For this part of the report we calculated the band gap, volume per atom and density of 8 crystals of space group R3m that contain oxygen using PBE+D3(BJ) in GPAW, and the results are collected in the table.

```
crystal     band gap (eV)  volume per atom (Å³)  density (g/cm³)
BaCO3               4.588                  15.2             4.32
NiSO                0.000                  13.3             4.45
TaNbMo2O11          2.381                  15.6             4.56
TaVWMoO11           1.319                  14.9             5.10
PdSO                0.579                  16.1             5.31
PtSO                1.125                  16.9             7.99
AlBiO3              2.573                  11.3             8.36
WO2                 1.062                  11.5            10.38
```

We looked for a link between the band gap and the density, but in this table there is no clear one. We split the table into the 3 crystals that contain sulfur and the others. The mean band gap is 0.568 eV for the first group and 2.385 eV for the second. Compared with measured band gaps, those from PBE+D3(BJ) are usually on the small side.